# Results for crystals of space group Pnma: formation energy and volume per atom

We calculated the formation energy and volume per atom of 11 crystals of space group Pnma with PBE, using VASP. The results are collected in the table. The mean atomic mass needed no calculation beyond the formula.

| crystal | formation energy (eV/atom) | mean atomic mass (u) | volume per atom (Å³) |
|---|---|---|---|
| NiReP | −0.26 | 91.96 | 12.2 |
| Cr2SiP4 | −0.25 | 36.57 | 13.3 |
| HfCoP | −1.14 | 89.47 | 13.6 |
| ZrCrSi | −0.60 | 57.10 | 15.6 |
| Er2VC2 | −0.34 | 81.90 | 16.1 |
| TmCoS3 | −1.48 | 64.81 | 16.6 |
| Er2Mn2Ga3 | −0.32 | 93.37 | 18.8 |
| Ho3NiGe2 | −0.80 | 116.46 | 22.0 |
| PrCrSe3 | −1.50 | 85.96 | 22.3 |
| Sm3FeSi2 | −0.54 | 93.85 | 23.1 |
| NaMnSb4 | −0.04 | 94.16 | 28.1 |

We found no clear connection between the mean atomic mass and the formation energy of these crystals. The highest formation energy in the table was found for NaMnSb4, at −0.04 eV/atom. The lowest formation energy was that of PrCrSe3, at −1.50 eV/atom.